# Calculated mean nearest-neighbour distance and band gap of crystals that contain cadmium

We look at the mean nearest-neighbour distance and band gap of 14 crystals that contain cadmium. The numbers are calculated, not measured. The method is r2SCAN+rVV10, and the program is the unnamed code. The mean atomic mass follows from the formula, not from the calculations.

| crystal | mean nearest-neighbour distance (Å) | band gap (eV) | mean atomic mass (u) |
|---|---|---|---|
| Ba4CdHgSn2 (R-3m) | 3.621 | 0.00 | 137 |
| Cd4HgTe5 (I-4) | 2.821 | 0.83 | 129 |
| ZnCdPb2O4 (I4mm) | 2.174 | 0.52 | 82 |
| HfCdN2 (I4_1/amd) | 2.210 | 1.02 | 80 |
| CdS (zinc blende) | 2.533 | 1.52 | 72 |
| ZnCdSeS (P3m1) | 2.445 | 1.12 | 72 |
| Mg2Zn2Cd2Se5S (P3m1) | 2.507 | 1.57 | 69 |
| BeCdSn2P4 (I-4) | 2.326 | 1.16 | 60 |
| In2CdGeO4 (P-3m1) | 2.030 | 0.00 | 60 |
| CdSiP2 (P3m1) | 2.290 | 0.00 | 51 |
| MgCd3Cu2O6 (P31m) | 1.996 | 0.00 | 49 |
| CdSiN2 (P-6m2) | 1.939 | 0.00 | 42 |
| MgZn2CdO4 (Amm2) | 1.980 | 1.12 | 41 |
| CdH2O2 (P-3m1) | 1.233 | 2.24 | 29 |

Crystals with a higher mean atomic mass mostly have a larger mean nearest-neighbour distance as well. This is a tendency, not a strict rule. Compare ZnCdPb2O4 with Mg2Zn2Cd2Se5S. The mean atomic mass of ZnCdPb2O4 is higher, 82 u against 69 u. But the mean nearest-neighbour distance of ZnCdPb2O4 is smaller, 2.174 Å against 2.507 Å. The largest mean nearest-neighbour distance in the table is that of Ba4CdHgSn2. The smallest is that of CdH2O2.